Elastic constant C33 and estimated Vickers hardness of crystals of three elements

Each of the 7 crystals of three elements in the table was calculated with AM05 using SIESTA, and the columns give their elastic constant C33 and estimated Vickers hardness.

| crystal | structure | C33 (GPa) | estimated Vickers hardness (GPa) |
|---|---|---|---|
| GaAlSb2 | R3m | 104.2 | 4.7 |
| Al2SbP | P-4m2 | 98.2 | 5.5 |
| Ga2SbP | P-4m2 | 100.8 | 5.9 |
| GaAlAs2 | R3m | 140.7 | 6.3 |
| Al4AsP3 | P-4m2 | 119.8 | 6.7 |
| GaBP2 | P-4m2 | 224.8 | 12.7 |
| GaBN2 | P-4m2 | 497.6 | 27.3 |

As a rule, though not always, a crystal with a higher estimated Vickers hardness also has a higher elastic constant C33. Al2SbP and GaAlSb2 go against this trend. Al2SbP has the higher estimated Vickers hardness of the two (5.5 GPa against 4.7 GPa), yet its elastic constant C33, 98.2 GPa, is lower than that of GaAlSb2, 104.2 GPa. Averaged over the 4 crystals that contain aluminium, the elastic constant C33 is 115.7 GPa. For the remaining crystals the mean is 274.4 GPa.